### Calculated minimum direct gaps for crystals that contain selenium

The table below lists the minimum direct gaps of 8 crystals that contain selenium, as calculated with HSE06+D3(BJ) in VASP 6.6.1. Before the present calculations, all structures were relaxed with PBEsol. The mean atomic mass follows from the formula and is therefore not a calculated result.

```
crystal	structure	minimum direct gap (eV)	mean atomic mass (u)
AgSbSe2	P3m1	0.74	97
Zn4Te3Se	P3m1	1.65	90
ZnCdSe2	P3m1	1.80	84
GaInSeS	Pmn2_1	2.14	74
Sn2Se3S	C2	2.15	84
Mg4TeSe3	Cm	2.95	58
MgZn3SeS3	Cm	3.20	49
BeSe	zinc blende	5.55	44
```

A tendency can be seen in the table: a higher mean atomic mass mostly comes with a smaller minimum direct gap. Compare Sn2Se3S with GaInSeS. The mean atomic mass is higher for Sn2Se3S (84 u, against 74 u), while the minimum direct gap of Sn2Se3S is larger (2.15 eV, against 2.14 eV). The largest minimum direct gap is found for BeSe and the smallest for AgSbSe2.